Values of work function and density of states near the Fermi level in films with (001) faces that contain carbon

Here we report calculated work function and density of states near the Fermi level for 11 films with (001) faces that contain carbon. All values come from PBE calculations run in CP2K.

<table>
<tr><th>crystal</th><th>crystal structure</th><th>film</th><th>work function (eV)</th><th>DOS within 0.2 eV of the Fermi level (states/eV per atom)</th></tr>
<tr><td>HfC(001)</td><td>rock salt</td><td>4.7 Å</td><td>3.11</td><td>0.116</td></tr>
<tr><td>Ti3CN2(001)</td><td>Immm</td><td>4.5 Å</td><td>3.17</td><td>0.325</td></tr>
<tr><td>NbInC2(001)</td><td>–</td><td>9 Å, In at the surface</td><td>3.31</td><td>0.309</td></tr>
<tr><td>Nb5CN4(001)</td><td>I4/m</td><td>8.8 Å</td><td>3.42</td><td>0.492</td></tr>
<tr><td>HfNbC2(001)</td><td>–</td><td>9 Å, Hf at the surface</td><td>3.52</td><td>0.269</td></tr>
<tr><td>LaC2(001)</td><td>I4/mmm</td><td>13.1 Å</td><td>3.91</td><td>0.322</td></tr>
<tr><td>Zr3Ta2C5(001)</td><td>–</td><td>12 Å, Ta at the surface</td><td>3.95</td><td>0.160</td></tr>
<tr><td>Ta2VC3(001)</td><td>Immm</td><td>9.3 Å</td><td>3.97</td><td>0.527</td></tr>
<tr><td>Zr3Nb2C5(001)</td><td>–</td><td>12 Å, Nb at the surface</td><td>3.99</td><td>0.177</td></tr>
<tr><td>NbCrC2(001)</td><td>–</td><td>9 Å, Cr at the surface</td><td>4.62</td><td>0.451</td></tr>
<tr><td>ZrTiC2(001)</td><td>–</td><td>9 Å, Ti at the surface</td><td>4.71</td><td>0.152</td></tr>
</table>

We find no clear relation between the work function and the density of states near the Fermi level in this table. Looking at the density of states near the Fermi level, the largest value belongs to Ta2VC3(001) (0.527 states/eV per atom) and the smallest to HfC(001) (0.116 states/eV per atom).